Computed distance to the site's neighbours and change in volume per atom for point defects in crystals that contain palladium

The following table holds calculated distance to the site's neighbours and change in volume per atom for 9 point defects in crystals that contain palladium. VASP was used with r2SCAN for all of them.

| crystal | crystal structure | defect | mean distance to neighbours (Å) | change in volume (%) |
|---|---|---|---|---|
| Pd2PtIrSi4 | Pm | 25% Cd | 2.7715 | 3.70 |
| PdTe | NiAs type | 4.17% Bi | 3.0426 | 2.39 |
| MgPd3 | I4/mmm | 8.33% Cd | 2.8068 | 1.96 |
| HgPd | P4/mmm | 5% Au | 2.9541 | 0.68 |
| BaPd5 | P6/mmm | Cs-doped, cell of 36 atoms | 3.4539 | 0.47 |
| Li2CdPd | Heusler | 12.5% In | 2.7213 | 0.38 |
| PdPtGe | Pm | 16.7% Zn | 2.7698 | 0.06 |
| PdPtSiGe | Pmn2_1 | 25% Ga | 2.6726 | -0.62 |
| PdTe2 | Pa-3 | S-doped, cell of 24 atoms | 2.6533 | -1.58 |

Cs-doped BaPd5 has the largest distance to the site's neighbours, with 3.4539 Å. S-doped PdTe2 has the smallest, with 2.6533 Å. The change in volume per atom and the distance to the site's neighbours tend to rise together. There may be exceptions. Not every pair follows the trend. For Pd2PtIrSi4 with 25% Cd, the change in volume per atom is 3.70 % and the distance to the site's neighbours is 2.7715 Å. For Cs-doped BaPd5, they are 0.47 % and 3.4539 Å. So Pd2PtIrSi4 with 25% Cd has the larger change in volume per atom but the smaller distance to the site's neighbours.